The table lists the minimum direct gap, density and volume per atom of 11 crystals that contain germanium, calculated with WC in GPAW. The calculations do not produce the mean atomic mass. It comes directly from the chemical formula.

```json
[
  {"crystal": "GeTe", "structure": "rock salt", "minimum direct gap (eV)": 0.20, "mean atomic mass (u)": 100.11, "density (g/cm³)": 6.47, "volume per atom (Å³)": 25.7},
  {"crystal": "Sc2GeTe2Se2", "structure": "I-4m2", "minimum direct gap (eV)": 0.36, "mean atomic mass (u)": 82.24, "density (g/cm³)": 5.44, "volume per atom (Å³)": 25.1},
  {"crystal": "Cd2Ge2AsP3", "structure": "C2", "minimum direct gap (eV)": 0.48, "mean atomic mass (u)": 67.24, "density (g/cm³)": 4.89, "volume per atom (Å³)": 22.8},
  {"crystal": "Si5Ge3", "structure": "Amm2", "minimum direct gap (eV)": 0.51, "mean atomic mass (u)": 44.79, "density (g/cm³)": 3.53, "volume per atom (Å³)": 21.1},
  {"crystal": "Be2GeSnAs4", "structure": "I-4", "minimum direct gap (eV)": 0.83, "mean atomic mass (u)": 63.63, "density (g/cm³)": 5.07, "volume per atom (Å³)": 20.9},
  {"crystal": "Si5Ge", "structure": "P-3m1", "minimum direct gap (eV)": 1.01, "mean atomic mass (u)": 35.51, "density (g/cm³)": 2.87, "volume per atom (Å³)": 20.5},
  {"crystal": "Si7Ge", "structure": "P-4m2", "minimum direct gap (eV)": 0.57, "mean atomic mass (u)": 33.65, "density (g/cm³)": 2.74, "volume per atom (Å³)": 20.4},
  {"crystal": "HfNiGe", "structure": "half-Heusler", "minimum direct gap (eV)": 1.22, "mean atomic mass (u)": 103.27, "density (g/cm³)": 10.53, "volume per atom (Å³)": 16.3},
  {"crystal": "BaGeF6", "structure": "R-3m", "minimum direct gap (eV)": 5.76, "mean atomic mass (u)": 40.49, "density (g/cm³)": 4.90, "volume per atom (Å³)": 13.7},
  {"crystal": "Si2GeO6", "structure": "C2", "minimum direct gap (eV)": 4.70, "mean atomic mass (u)": 24.98, "density (g/cm³)": 3.16, "volume per atom (Å³)": 13.1},
  {"crystal": "Si2GeN4", "structure": "Imma", "minimum direct gap (eV)": 1.82, "mean atomic mass (u)": 26.40, "density (g/cm³)": 4.92, "volume per atom (Å³)": 8.9}
]
```

GeTe marks the lower end of the minimum direct gap values with 0.20 eV, and BaGeF6 the upper end with 5.76 eV. A larger volume per atom tends to go with a smaller minimum direct gap in this table. Counter to this tendency, the minimum direct gap of BaGeF6 (5.76 eV) is larger than that of Si2GeN4 (1.82 eV), even though the volume per atom of BaGeF6 is larger (13.7 Å³ vs 8.9 Å³).